**Progress table: density of states near the Fermi level and formation energy of crystals of four elements**

This report covers 8 crystals of four elements. For each of them I calculated the density of states near the Fermi level and formation energy with PBE in CP2K 2026.2, and the table gives the values.

| crystal | structure | DOS within 0.2 eV of the Fermi level (states/eV per atom) | formation energy (eV/atom) |
|---|---|---|---|
| LuYNi4Si4 | C2/m | 0.6 | -0.824 |
| KSnAsCl2 | P-6m2 | 0.9 | -0.824 |
| Ti2V2PdSi3 | Pm | 0.8 | -0.458 |
| Sr2Zr2Bi3Cl3 | Amm2 | 0.3 | -1.045 |
| CuAgGeTe3 | Cm | 0.2 | -0.085 |
| Zr2Pb2Br3N3 | Pmm2 | 0.4 | -0.560 |
| CsGaRu2O6 | P4/mmm | 0.3 | -1.050 |
| Cr2AuRuO4 | C2/m | 0.7 | -1.212 |

I looked for a trend between density of states near the Fermi level and formation energy but found none that is clear in these data. The density of states near the Fermi level ranges from 0.2 states/eV per atom for CuAgGeTe3 to 0.9 states/eV per atom for KSnAsCl2.